The table lists the density, mean nearest-neighbour distance and band gap of 7 crystals that contain carbon. All values were calculated with HSE12s in the unnamed plane-wave code.

\begin{tabular}{lrrrr}
\hline
crystal & structure & density (g/cm³) & mean nearest-neighbour distance (Å) & band gap (eV) \\
\hline
SiC & zinc blende & 3.263 & 1.8784 & 2.248 \\
ScAl3C3 & P6\_3/mmc & 3.354 & 2.0538 & 0.766 \\
Si4GeC3 & P-43m & 3.661 & 1.9883 & 0.000 \\
Si2GeC & P-4m2 & 3.907 & 2.0689 & 0.000 \\
ScGa3C3 & P6\_3/mmc & 5.741 & 2.0841 & 1.116 \\
ScIn3C3 & P6\_3/mmc & 6.621 & 2.2651 & 1.158 \\
ScTl3C3 & P6\_3/mmc & 9.954 & 2.3248 & 0.000 \\
\hline
\end{tabular}

ScTl3C3 has the highest density, with 9.954 g/cm³. SiC has the lowest, with 3.263 g/cm³. The mean nearest-neighbour distance and the density tend to rise together. There may be exceptions.

The tendency does not hold for ScAl3C3 and Si4GeC3. The mean nearest-neighbour distance of ScAl3C3 is 2.0538 Å, that of Si4GeC3 is 1.9883 Å. The density of ScAl3C3 is 3.354 g/cm³, that of Si4GeC3 is 3.661 g/cm³, so it is lower for ScAl3C3. Group the crystals by whether they contain silicon. There are 3 that do, with a mean density of 3.610 g/cm³. The others have a mean density of 6.418 g/cm³.